The table below lists the distance to the site's neighbours, maximum gap near the Fermi level and change in volume per atom of 13 point defects in crystals that contain tungsten. All values were calculated with PBE+D3(BJ) in VASP 6.6.1.

| crystal | crystal structure | defect | mean distance to neighbours (Å) | max. gap near the Fermi level (eV) | change in volume (%) |
|---|---|---|---|---|---|
| W2SeS3 | P3m1 | 5.56% Cl | 2.501 | 0.234 | -0.12 |
| WMoSe2S2 | P3m1 | 8.33% Cl | 2.487 | 0.239 | -0.75 |
| WMoO4 | P-6m2 | 25% Cl | 2.518 | 0.257 | 11.93 |
| W2Mo2Te5Se3 | Cm | 10% Sb | 2.752 | 0.315 | -1.25 |
| W4SeS7 | Cm | 14.3% P | 2.425 | 0.391 | -1.08 |
| WSe2 | P6_3/mmc | Cl-doped, +4.5% biaxial strain in the (0001) plane, cell of 24 atoms | 2.514 | 0.403 | -0.44 |
| WSeS | P-6m2 | 8.33% V | 2.416 | 0.423 | -0.63 |
| W3MoSe4S4 | P-6m2 | P-doped, cell of 36 atoms | 2.404 | 0.457 | -0.97 |
| WMoTe2Se2 | P3m1 | Br-doped, cell of 24 atoms | 2.620 | 0.512 | -0.21 |
| W2TeSe3 | Pmn2_1 | 8.33% I | 2.788 | 0.520 | 1.16 |
| WMoS4 | P-6m2 | 25% Sc, −0.5% biaxial strain in the (0001) plane | 2.457 | 0.570 | -0.60 |
| WMo3Se8 | P-6m2 | Ta-doped, cell of 36 atoms | 2.563 | 0.593 | 0.33 |
| WMoSe4 | P-6m2 | 6.25% Cl, +0.75% biaxial strain in the (0001) plane | 2.510 | 0.637 | -0.43 |

WMoSe4 with 6.25% Cl has the largest maximum gap near the Fermi level in the table (0.637 eV), and W2SeS3 with 5.56% Cl the smallest (0.234 eV). We see no clear trend connecting the maximum gap near the Fermi level to the change in volume per atom here.